Maximum zone-centre phonon frequency without LO shift, minimum optical phonon frequency, formation energy and mean nearest-neighbour distance for crystals of space group P3m1 that contain tin

The unnamed code was used with PBEsol to calculate the maximum zone-centre phonon frequency without LO shift, minimum optical phonon frequency, formation energy and mean nearest-neighbour distance of the 16 crystals of space group P3m1 that contain tin tabulated below.

```
crystal    max. phonon at Γ, no LO shift (cm⁻¹)  min. optical phonon at Γ (cm⁻¹)  formation energy (eV/atom)  mean nearest-neighbour distance (Å)
InAu2Sn                                     138                               66                      −0.034                               2.7565
SnPb7                                       138                               10                       0.300                               2.9504
CuAgSn3                                     152                               57                       0.063                               2.7579
InAuPtSn                                    185                               73                      −0.392                               2.7261
AuPdSnSb                                    187                               66                      −0.331                               2.7524
Sn3TeSeS                                    191                               25                      −0.394                               2.9552
AgPdSnSb                                    194                               81                      −0.262                               2.7350
CuPdSnSb                                    225                              108                      −0.284                               2.6600
NiAuPdSn                                    252                               97                      −0.064                               2.5070
SiSn                                        345                               40                       0.151                               2.5933
Si3Ge9Sn4                                   374                               27                       0.093                               2.4937
Si3Ge3Sn2                                   441                               41                       0.105                               2.4653
Si5GeSn2                                    454                               31                       0.129                               2.4246
Ge9Sn4C3                                    610                               24                       0.492                               2.2438
MgSnN2                                      662                              126                      −0.318                               2.0461
Si2GeSnC2                                   789                               49                       0.434                               2.0361
```

Sn3TeSeS has the largest mean nearest-neighbour distance of all entries, at 2.9552 Å. At the other end is Si2GeSnC2, with 2.0361 Å. Crystals with a larger mean nearest-neighbour distance generally have a lower maximum zone-centre phonon frequency without LO shift, although the pattern is not without exceptions. One counter-example is Sn3TeSeS, whose mean nearest-neighbour distance of 2.9552 Å is larger than the 2.7565 Å of InAu2Sn. Even so, its maximum zone-centre phonon frequency without LO shift is higher, at 191 cm⁻¹ compared with 138 cm⁻¹. For CuPdSnSb 2.6600 Å, AgPdSnSb 2.7350 Å, AuPdSnSb 2.7524 Å, the mean nearest-neighbour distance increases without interruption as the changing element moves down its group.